# Calculated mean nearest-neighbour distance and surface energy for a set of films with (10-10) faces

This table gives calculated values of the mean nearest-neighbour distance and surface energy for 7 films with (10-10) faces. The calculations used SevenNet-0+D3(BJ) and were carried out in SevenNet.

| crystal | crystal structure | film | mean nearest-neighbour distance (Å) | surface energy (J/m²) |
|---|---|---|---|---|
| AlN(10-10) | wurtzite | 8.1 Å | 1.8193 | 2.535 |
| BP(10-10) | wurtzite | 16.6 Å | 1.9251 | 1.574 |
| MgO(10-10) | wurtzite | 11.4 Å | 1.9335 | 1.629 |
| SiGe2Pb3C6(10-10) | P31m | 15.6 Å | 2.0261 | 0.827 |
| AlAs(10-10) | wurtzite | 13.9 Å | 2.4311 | 0.774 |
| ZnTe(10-10) | wurtzite | 7.4 Å | 2.5796 | 0.395 |
| CdTe(10-10) | wurtzite | 4.0 Å | 2.7809 | 0.281 |

Among the crystals in the table, CdTe(10-10) has the largest mean nearest-neighbour distance, at 2.7809 Å, and AlN(10-10) has the smallest mean nearest-neighbour distance, at 1.8193 Å. In general, the mean nearest-neighbour distance tends to be smaller where the surface energy is higher. A counterexample is provided by MgO(10-10) and BP(10-10). With a surface energy of 1.629 J/m², MgO(10-10) exceeds the 1.574 J/m² of BP(10-10) in this respect, yet its mean nearest-neighbour distance is larger: 1.9335 Å, as opposed to 1.9251 Å for BP(10-10).